# Elastic constants C12 for a set of crystals of space group I4mm

The values in the table below are the elastic constants C12 of 19 crystals of space group I4mm, calculated with SevenNet-l3i5 using SevenNet. The column with the mean atomic mass needs no calculation, as it is fixed by the formula.

```
crystal	C12 (GPa)	mean atomic mass (u)
FeCoNi	252.38	57.8
TiTaNbSi3	212.07	67.7
TaWGe	193.75	145.8
VCoNiSi6	160.39	37.5
CuAg2Mo2	152.42	94.2
NbVMo	151.15	79.9
Al3NiRu	133.49	48.1
CoNiIrSi6	120.87	53.2
Mn2Ag3Pd3	99.06	94.1
CaLaAlO4	95.53	38.6
LaAlPbO4	94.14	62.4
Al4CoNiAg2	86.92	55.2
Zr4Ti4Ag3Au	74.25	89.7
TaNb3Ge4Sn2Sb2	73.82	102.6
CeNi2SiGe	69.89	71.6
BaSrIrO4	65.04	68.7
NaLaTiO4	63.88	39.1
Sr3HfSnO7	53.69	56.0
CsLaIrO4	47.37	75.4
```

No crystal in the table has an elastic constant C12 above that of FeCoNi, which is 252.38 GPa, or below that of CsLaIrO4, which is 47.37 GPa. The elastic constant C12 and the mean atomic mass do not seem to be connected in any obvious way here. Averaged over the 6 crystals that contain oxygen, the elastic constant C12 is 69.94 GPa, compared with 136.96 GPa for the rest.